Calculated elastic constant C11 and shear modulus of crystals of space group P4/mmm

Each row of the table corresponds to one of 17 crystals of space group P4/mmm and gives its elastic constant C11 and shear modulus. The values were calculated with PET-OMat-S using UPET.

```
crystal     C11 (GPa)  shear modulus (GPa)
TiTaC2            524               187.07
Ti4CN3            488               173.78
TaWCN             451               120.00
ZrAlC2            375               108.27
NbMo3             347                91.03
TiRuPb2O6         255                69.77
Sr2CrAgO4         247                53.47
GaCuRe2           243                62.89
Fe5Pd3Rh2         243                67.45
Nb4Co4NiRu        225                51.40
Ti2AgPt           211                54.75
PrMnSO2           207                54.37
HfTaSi2           198                47.11
Al4CoNiCu2        176                59.44
Al3CoCu2          157                50.93
Cs2GePbI6          37                 7.78
Na4SrSe2I2         24                 5.77
```

Among the crystals listed, the highest shear modulus belongs to TiTaC2 (187.07 GPa) and the lowest shear modulus to Na4SrSe2I2 (5.77 GPa). As a rule, though not without exceptions, the crystals whose shear modulus is higher are also those whose elastic constant C11 is higher. One departure from this trend is Al4CoNiCu2: its shear modulus of 59.44 GPa is higher than that of Nb4Co4NiRu (51.40 GPa), yet its elastic constant C11, 176 GPa, is lower than the 225 GPa of Nb4Co4NiRu. For the 4 crystals that contain carbon, the mean shear modulus comes to 147.28 GPa, against 52.01 GPa for the other entries.